The table below lists the density of states near the Fermi level and net spin moment per atom of 20 films with (110) faces, all calculated with r2SCAN in VASP. Structure relaxation was done in an earlier step, using PBE.

| crystal | crystal structure | film | DOS within 0.2 eV of the Fermi level (states/eV per atom) | net moment per atom (μB) |
|---|---|---|---|---|
| SmCd(110) | CsCl type | 5.5 Å | 1.96 | 3.18 |
| MnNi(110) | CsCl type | 4.1 Å | 0.48 | 2.36 |
| MnFeCoPt(110) | P4mm | 8.2 Å | 0.47 | 2.32 |
| Fe3Co2Pt(110) | P4/mmm | 5.9 Å | 0.60 | 2.21 |
| Fe3Ni2(110) | I4/mmm | 5.3 Å | 1.03 | 2.09 |
| AlFe3(110) | Fm-3m | 8.1 Å | 0.78 | 1.95 |
| MnGa(110) | P4/mmm | 5.8 Å | 0.57 | 1.78 |
| MnCoPd2(110) | Pmmm | 4.4 Å | 0.53 | 1.77 |
| FeCoNi2(110) | Pmm2 | 4.1 Å | 0.83 | 1.61 |
| MnPtSb(110) | half-Heusler | 4.4 Å | 0.70 | 1.43 |
| Co2NiIr(110) | Pmmm | 8.4 Å | 1.06 | 1.41 |
| Al2Fe3Ru3(110) | – | 8 Å, Ru at the surface | 0.80 | 1.27 |
| FeNi2Pt(110) | Pmmm | 8.5 Å | 0.88 | 1.25 |
| FeRu2Si(110) | Heusler | 4.2 Å | 0.87 | 1.17 |
| CrAu4(110) | I4/m | 9.3 Å | 0.38 | 0.83 |
| NiCuRu(110) | I4mm | 7.3 Å | 1.02 | 0.64 |
| AlCoCu(110) | half-Heusler | 3.9 Å | 0.55 | 0.45 |
| Al2CoPtRu2(110) | P4mm | 4.1 Å | 0.77 | 0.32 |
| Al2CoPt(110) | P4/mmm | 8.5 Å | 0.34 | 0.20 |
| Al2CoRh(110) | P4/mmm | 8.3 Å | 0.33 | 0.14 |

Of all entries, Al2CoRh(110) has the smallest net spin moment per atom and SmCd(110) the largest, at 0.14 μB and 3.18 μB respectively. Knowing the net spin moment per atom of a crystal here tells you little about its density of states near the Fermi level. The mean net spin moment per atom is 0.72 μB for the 6 crystals that contain aluminium and 1.72 μB for all the others.